# The minimum optical phonon frequency, Young's modulus and elastic constant C12 of crystals that contain arsenic

Below are calculated values for 11 crystals that contain arsenic. The table gives the minimum optical phonon frequency, Young's modulus and elastic constant C12, computed with PET-MAD-S 1.6 in UPET.

\begin{tabular}{lrrr}
\hline
crystal & min. optical phonon at Γ (cm⁻¹) & Young's modulus (GPa) & C12 (GPa) \\
\hline
Mg4As2O9 (P-3c1) & 99.37 & 242.69 & 112.98 \\
Al5AsP4 (R3m) & 64.05 & 115.07 & 46.69 \\
Al5As2P3 (R3m) & 61.62 & 110.92 & 45.44 \\
Al5As4P (R3m) & 53.32 & 102.57 & 42.65 \\
AlGa2As3 (P3m1) & 59.32 & 99.96 & 38.50 \\
Al5As2P2N (R3m) & 63.19 & 95.24 & 80.11 \\
BaAsH (R3m) & 100.46 & 49.00 & 21.57 \\
In2BiAs (P-4m2) & 25.86 & 47.69 & 51.02 \\
Ag4AsCl (R-3m) & -27.49 & 19.74 & 43.00 \\
Na3Li3As2 (P3m1) & 52.36 & 17.97 & 35.25 \\
K2HgAs (P6\_3/mmc) & 31.02 & 14.98 & 29.27 \\
\hline
\end{tabular}

At the top of the range in Young's modulus is Mg4As2O9, with 242.69 GPa. At the bottom is K2HgAs, with 14.98 GPa. As a tendency, the minimum optical phonon frequency is higher in crystals whose Young's modulus is higher. Al5As2P3 and BaAsH break the tendency. With 110.92 GPa, Al5As2P3 has a higher Young's modulus than BaAsH, which has 49.00 GPa. Yet the minimum optical phonon frequency of Al5As2P3, 61.62 cm⁻¹, is lower than that of BaAsH, 100.46 cm⁻¹. Likewise, Al5As4P and Al5As2P2N run against the tendency. For Al5As4P, the Young's modulus is 102.57 GPa and the minimum optical phonon frequency is 53.32 cm⁻¹. For Al5As2P2N, the values are 95.24 GPa and 63.19 cm⁻¹. So Al5As4P has the higher Young's modulus but the lower minimum optical phonon frequency. In the table of phonon frequencies, a negative value stands for an imaginary frequency. An imaginary frequency means that the structure is not stable in this form.